For 7 single layers, the table gives the minimum direct gap, effective hole mass and effective electron mass as calculated with WC in FLEUR. All crystal structures are relaxed beforehand with PBE.

```
crystal  minimum direct gap (eV)  hole mass (mₑ)  electron mass (mₑ)
CdF2                         3.8             2.9                0.56
InCl                         2.7             0.7                0.34
CdI2                         2.6             0.8                0.49
InBr                         2.4             0.5                0.28
AuCl                         2.2             0.5                3.03
InI                          2.1             0.3                0.23
MoSe2                        1.5             0.6                0.53
```

The minimum direct gap ranges from 1.5 eV for MoSe2 to 3.8 eV for CdF2. A larger effective hole mass largely goes together with a larger minimum direct gap, though not for every pair of crystals. MoSe2 departs from this trend: its effective hole mass is larger than that of InBr (0.6 mₑ against 0.5 mₑ), yet its minimum direct gap is smaller (1.5 eV against 2.4 eV).